## Crystals of four elements: maximum atomic spin moments

Table 1 lists the maximum atomic spin moments of 10 crystals of four elements, calculated at the r2SCAN level with VASP 6.6.1. All calculations were performed on structures relaxed beforehand with PBE+U. The column of mean atomic masses follows from the composition alone and required no calculation.

| crystal | max. spin moment of an atom (μB) | mean atomic mass (u) |
|---|---|---|
| Sr2LuVO6 (Fm-3m) | 0.0 | 50 |
| Ba5SrMn6O18 (P-6m2) | 2.8 | 46 |
| CoNi3Sb4O12 (P-1) | 2.6 | 46 |
| RbK2CoF6 (I4/mmm) | 3.2 | 34 |
| BaCoP2O7 (P-1) | 2.7 | 34 |
| Na2Ni2Ge2O7 (Ama2) | 1.7 | 32 |
| Na4CrCu2O6 (Cm) | 2.8 | 28 |
| V2MnCrO8 (C2/m) | 3.7 | 28 |
| Na2NiP2O7 (C2/c) | 1.7 | 23 |
| Na2Li3NiF8 (C2/m) | 1.0 | 20 |

The mean atomic mass and the maximum atomic spin moment do not appear to be related in any systematic way here. The maximum atomic spin moment ranges from 0.0 μB for Sr2LuVO6 to 3.7 μB for V2MnCrO8.